### Overview of crystals that contain aluminium with calculated mean nearest-neighbour distance, formation energy, band gap and density

Below are 11 crystals that contain aluminium, each with its mean nearest-neighbour distance, formation energy, band gap and density as calculated with r2SCAN in VASP.

| crystal | structure | mean nearest-neighbour distance (Å) | formation energy (eV/atom) | band gap (eV) | density (g/cm³) |
|---|---|---|---|---|---|
| AlGaRh2 | P-3m1 | 2.57 | -0.948 | 0.00 | 9.392 |
| Ta3Al5 | P4/mmm | 2.80 | -0.280 | 0.00 | 8.712 |
| Zr10AlGaSn6 | P-31m | 2.87 | -0.698 | 0.00 | 7.390 |
| Sc2AlIn3N6 | Pm | 2.22 | -0.862 | 2.18 | 6.518 |
| AlAgGe | half-Heusler | 2.66 | 0.145 | 0.00 | 5.939 |
| AlGaIn2Sb4 | P-4m2 | 2.72 | -0.229 | 0.43 | 5.262 |
| LaSc2AlO6 | R3 | 2.00 | -3.681 | 4.85 | 5.063 |
| Sc3Al2InN6 | C2 | 2.13 | -1.476 | 1.72 | 5.051 |
| Sc3Al3B2N8 | Pm | 1.78 | -1.345 | 2.40 | 3.374 |
| Al3InP4 | P-4m2 | 2.40 | -0.640 | 1.87 | 3.061 |
| Al3PN2 | P3m1 | 1.96 | -1.028 | 0.00 | 2.927 |

Ranking the crystals by formation energy and by mean nearest-neighbour distance gives broadly similar orders, with a higher formation energy usually meaning a larger mean nearest-neighbour distance. AlAgGe departs from this tendency: its formation energy is higher than that of Zr10AlGaSn6 (0.145 eV/atom against -0.698 eV/atom), yet its mean nearest-neighbour distance is smaller (2.66 Å against 2.87 Å). Averaged over the 4 crystals that contain scandium, the formation energy is -1.841 eV/atom, compared with -0.525 eV/atom for the rest.